## Calculated mean nearest-neighbour distance and surface energy of films with (001) faces

The table lists the mean nearest-neighbour distance and surface energy of 10 films with (001) faces. All values were calculated with PET-OMat-S in UPET.

```json
[
  {"crystal": "NiB(001)", "crystal structure": "Cmcm", "film": "5.9 Å", "mean nearest-neighbour distance (Å)": 1.932, "surface energy (J/m²)": 2.40},
  {"crystal": "Fe2MoB4(001)", "crystal structure": "Immm", "film": "12.5 Å", "mean nearest-neighbour distance (Å)": 1.940, "surface energy (J/m²)": 2.39},
  {"crystal": "ZrTa2C3(001)", "crystal structure": "Immm", "film": "4.8 Å", "mean nearest-neighbour distance (Å)": 2.217, "surface energy (J/m²)": 3.55},
  {"crystal": "CoWP(001)", "crystal structure": "Pnma", "film": "13.4 Å", "mean nearest-neighbour distance (Å)": 2.261, "surface energy (J/m²)": 2.31},
  {"crystal": "NiPdSi2(001)", "crystal structure": "P2_1/m", "film": "17.8 Å", "mean nearest-neighbour distance (Å)": 2.329, "surface energy (J/m²)": 1.43},
  {"crystal": "NiAsSe(001)", "crystal structure": "P2_13", "film": "5.9 Å", "mean nearest-neighbour distance (Å)": 2.353, "surface energy (J/m²)": 0.44},
  {"crystal": "Ga3Fe(001)", "crystal structure": "P4_2/mnm", "film": "13.2 Å", "mean nearest-neighbour distance (Å)": 2.407, "surface energy (J/m²)": 1.51},
  {"crystal": "PtSi(001)", "crystal structure": "Pnma", "film": "5.9 Å", "mean nearest-neighbour distance (Å)": 2.445, "surface energy (J/m²)": 1.24},
  {"crystal": "TiSi(001)", "crystal structure": "Pnma", "film": "4.9 Å", "mean nearest-neighbour distance (Å)": 2.467, "surface energy (J/m²)": 2.27},
  {"crystal": "GeSb(001)", "crystal structure": "rock salt", "film": "8.6 Å", "mean nearest-neighbour distance (Å)": 2.845, "surface energy (J/m²)": 0.29}
]
```

The surface energy is highest for ZrTa2C3(001) (3.55 J/m²) and lowest for GeSb(001) (0.29 J/m²). Crystals with a larger mean nearest-neighbour distance mostly have a lower surface energy. The tendency does not hold for TiSi(001) and NiAsSe(001). The mean nearest-neighbour distance of TiSi(001) is larger (2.467 Å, against 2.353 Å for NiAsSe(001)). Its surface energy is higher (2.27 J/m², against 0.44 J/m²).